Electron affinity and mean nearest-neighbour distance of films that contain germanium: calculated values

The following table gives calculated values of the electron affinity and mean nearest-neighbour distance for 8 films that contain germanium. All calculations were carried out with PBEsol in the unnamed plane-wave code.

```
crystal          crystal structure                    film  electron affinity (eV)  mean nearest-neighbour distance (Å)
GeTe(10-10)                      –  7 Å, Te at the surface                   4.171                                2.782
Ga2GeTe(110)                 I-42d                   8.4 Å                   4.056                                2.503
Si4Ge3SnC2(010)                 Cm                   7.3 Å                   4.642                                2.028
Si5Ge3C2(010)                   Cm                   3.5 Å                   4.388                                2.027
Si2GeC(11-20)                 P3m1                   6.8 Å                   4.395                                1.990
TiGeO4(010)                   Cmmm                  16.1 Å                   6.553                                1.878
ZnGeO3(100)                   Pnma                   7.6 Å                   5.270                                1.865
GeO2(10-11)                 P3_121                  13.8 Å                   7.090                                1.724
```

In most cases, a crystal with a larger mean nearest-neighbour distance than another had a smaller electron affinity. An exception was found in GeTe(10-10) and Ga2GeTe(110). Although the mean nearest-neighbour distance was larger for GeTe(10-10) (2.782 Å) than for Ga2GeTe(110) (2.503 Å), the electron affinity of GeTe(10-10) was larger: 4.171 eV against 4.056 eV.